Listed below are the transverse speeds of sound of 14 crystals that contain gallium. The numbers come from calculations with MACE-MPA-0 as the method and MACE as the code. The mean atomic mass is given for reference and is obtained from the formula alone.

```
crystal        structure  transverse speed of sound (km/s)  mean atomic mass (u)
Sc3GaIn2N6            R3                              3.07                    43
Al2Ga2Sb2PN           P2                              2.02                    60
GaNi5P            P4/mmm                              2.99                    56
LiZnGa2             P2/m                              1.52                    53
GaIn5As3P3            Cm                              2.31                    80
Ga6CoIr           Pmn2_1                              2.47                    84
GaInAsN             P3m1                              2.15                    68
GaIn2P3               Cm                              2.72                    65
LuAlGa2O6             R3                              3.32                    44
Ga3In2Sb5            R3m                              2.00                   105
Mn3GaCo4        I4_1/amd                              3.48                    59
GaAuAsCl      I2_12_12_1                              1.35                    94
AlGaSbP              R3m                              2.66                    62
ScAl3Ga2B2N8          Cm                              5.00                    25
```

In most pairs of crystals, the one with the higher transverse speed of sound has the lower mean atomic mass. Ga6CoIr and LiZnGa2 go against this tendency: Ga6CoIr has the higher transverse speed of sound (2.47 km/s against 1.52 km/s), yet its mean atomic mass is higher, 84 u against 53 u. No crystal here exceeds ScAl3Ga2B2N8 in transverse speed of sound, which reaches 5.00 km/s, and none falls below GaAuAsCl, which comes to 1.35 km/s.

Whether each of these crystals can actually be made is not something these calculations answer. Some of them exist only on paper.